For 6 films that contain ruthenium, the work function and density of states near the Fermi level were calculated at the BLYP level using VASP. The results are collected in the following table. These calculations start from structures relaxed with PBEsol.

```
crystal        crystal structure                     film  work function (eV)  DOS within 0.2 eV of the Fermi level (states/eV per atom)
TiRu(110)              CsCl type                    6.5 Å                 4.2                                                      0.758
LaRu2Si2(100)             I4/mmm                    4.2 Å                 3.8                                                      0.781
Al2RhRu(110)              P4/mmm                    4.2 Å                 4.4                                                      0.963
RuMo(11-20)              WC type                    9.6 Å                 4.0                                                      1.020
CoCuRu(001)                    –  11 Å, Ru at the surface                 4.9                                                      1.039
IrRu(11-20)              WC type                    4.1 Å                 4.6                                                      1.797
```

As a rule, though not without exception, a crystal with a larger work function also has a higher density of states near the Fermi level. The trend does not hold for every pair. TiRu(110) has the larger work function (4.2 eV against 3.8 eV), yet its density of states near the Fermi level is lower than that of LaRu2Si2(100) (0.758 states/eV per atom against 0.781 states/eV per atom). Reading down the work function column, the largest value is that of CoCuRu(001), 4.9 eV, and the smallest value is that of LaRu2Si2(100), 3.8 eV.